In the unnamed code, we ran r2SCAN calculations on 14 films that contain gallium. The table holds the resulting density of states near the Fermi level and work function. For the structure relaxation, PBEsol was used, which is not the method behind the values shown here.

```
crystal             crystal structure                     film  DOS within 0.2 eV of the Fermi level (states/eV per atom)  work function (eV)
Ga3Ir(100)                   P4_2/mnm                   16.2 Å                                                       0.30                 4.8
AlGaCo(001)                         –   8 Å, Ga at the surface                                                       0.29                 4.3
Ga4Ru3(001)                      C2/m                   14.3 Å                                                       0.75                 4.3
TiGaNi(10-10)                   P-62m                   17.4 Å                                                       0.67                 4.3
GaInSb2(010)                       Cm                   14.1 Å                                                       0.38                 4.3
La2Al2GaAs(010)                  Imm2                    6.5 Å                                                       0.52                 3.2
Zn3Ga3AgAu2(10-10)                  –  12 Å, Ag at the surface                                                       0.32                 4.6
GaIn3Te4(010)                     P-1                   13.9 Å                                                       0.24                 4.2
Zr2Ga(101)                     I4/mcm                    6.3 Å                                                       0.90                 3.6
GaAl3As4(11-20)                 P-3m1                    9.3 Å                                                       0.32                 5.4
Zn3Ga3Au2Hg(10-10)                  –  12 Å, Hg at the surface                                                       0.34                 4.5
GaFe6Sn(0001)                       –   8 Å, Ga at the surface                                                       0.77                 4.7
GaPd2Sb(100)                   Pmn2_1                    5.6 Å                                                       0.54                 4.6
Zn3Ga3CuAu2(10-10)                  –  12 Å, Cu at the surface                                                       0.36                 4.6
```

The density of states near the Fermi level and the work function vary here without any evident relation to each other. The highest density of states near the Fermi level in the table belongs to Zr2Ga(101) and the lowest density of states near the Fermi level to GaIn3Te4(010).